**Crystals of space group Fd-3m, calculated volume per atom, Fermi velocity and product of resistivity and mean free path**

The following table gives volume per atom, Fermi velocity and product of resistivity and mean free path for 6 crystals of space group Fd-3m. These are calculated values, obtained with VASP 6.6.1 at the PBEsol level. Mean atomic mass is included for reference. It is set by the formula and is not a calculated quantity.

```
crystal,volume per atom (Å³),mean atomic mass (u),mean Fermi velocity (×10⁵ m/s),resistivity × mean free path (×10⁻¹⁶ Ω m²)
ScAl,18.96,36,2.917,9.5
ZnAl,15.92,46,13.375,5.3
LiZn,13.90,36,10.148,8.4
MgAl,19.05,26,9.978,6.3
LiCd,18.06,60,10.352,10.0
ZnCd,18.18,89,15.254,6.3
```

- Crystals whose mean atomic mass is higher mostly show a higher Fermi velocity as well.
- This does not hold for every pair. ScAl has the higher mean atomic mass (36 u against 26 u for MgAl), yet its Fermi velocity is lower: 2.917 ×10⁵ m/s against 9.978 ×10⁵ m/s.
- The Fermi velocity ranges from 2.917 ×10⁵ m/s for ScAl to 15.254 ×10⁵ m/s for ZnCd.